### Calculated minimum direct gaps of crystals of space group C2/m

For 7 crystals of space group C2/m, we calculated the minimum direct gaps using vdW-DF-C09 as implemented in SIESTA, and the results are collected here. The crystal structures were relaxed beforehand with PBEsol. We list the mean atomic mass for reference. It follows from the formula.

```json
[
  {"crystal": "Li3Al2GaO6", "mean atomic mass (u)": 20, "minimum direct gap (eV)": 5.413},
  {"crystal": "Mg2ZnO3", "mean atomic mass (u)": 27, "minimum direct gap (eV)": 3.499},
  {"crystal": "V2CdO6", "mean atomic mass (u)": 34, "minimum direct gap (eV)": 2.260},
  {"crystal": "AlInCu2O4", "mean atomic mass (u)": 42, "minimum direct gap (eV)": 1.189},
  {"crystal": "Si", "mean atomic mass (u)": 28, "minimum direct gap (eV)": 0.455},
  {"crystal": "SnPb3Te2Se2", "mean atomic mass (u)": 144, "minimum direct gap (eV)": 0.297},
  {"crystal": "Bi4PClO4", "mean atomic mass (u)": 97, "minimum direct gap (eV)": 0.230}
]
```

Crystals with a larger minimum direct gap tend to have a lower mean atomic mass. An exception appears for V2CdO6 and Si, where V2CdO6 has the larger minimum direct gap (2.260 eV against 0.455 eV) but a higher mean atomic mass (34 u against 28 u). The minimum direct gap ranges from 0.230 eV for Bi4PClO4 to 5.413 eV for Li3Al2GaO6. Not all of these crystals are known to be makeable, since calculations of this kind cannot show that, and some exist only on paper.